This table gives the distance to the site's neighbours and change in volume per atom for 9 point defects in crystals that contain carbon. The values come from calculations with PBEsol, done in CP2K.

```
crystal,crystal structure,defect,mean distance to neighbours (Å),change in volume (%)
GeSn4C3,P-43m,25% Ga,2.164,-6.8
SnC,P6_3mc,16.7% Ga,2.112,-3.7
Nb5C2N3,P-6m2,20% Ti,2.192,-1.6
Sc4C3,I-43d,"Ti-doped, cell of 56 atoms",2.074,-0.7
Nb2AsC,P6_3/mmc,12.5% N,2.208,-0.2
Ta3NbC2,P2/m,25% B,2.214,1.3
Ta3CN2,Amm2,8.33% Bi,2.411,2.8
SiGePbC,P3m1,"25% As, −2.4% biaxial strain in the (0001) plane",2.492,3.4
Zr3C2,R3m,12.5% Si,2.508,4.3
```

- Of all crystals in the table, Zr3C2 with 12.5% Si has the largest change in volume per atom, at 4.3 %. The smallest change in volume per atom belongs to GeSn4C3 with 25% Ga, at −6.8 %.
- As a tendency, the distance to the site's neighbours is larger in crystals whose change in volume per atom is larger. This does not hold for every pair.
- Compare Ti-doped Sc4C3 with GeSn4C3 with 25% Ga. The change in volume per atom is larger for Ti-doped Sc4C3 (−0.7 %) than for GeSn4C3 with 25% Ga (−6.8 %). Still, the distance to the site's neighbours of Ti-doped Sc4C3 is smaller, at 2.074 Å against 2.164 Å.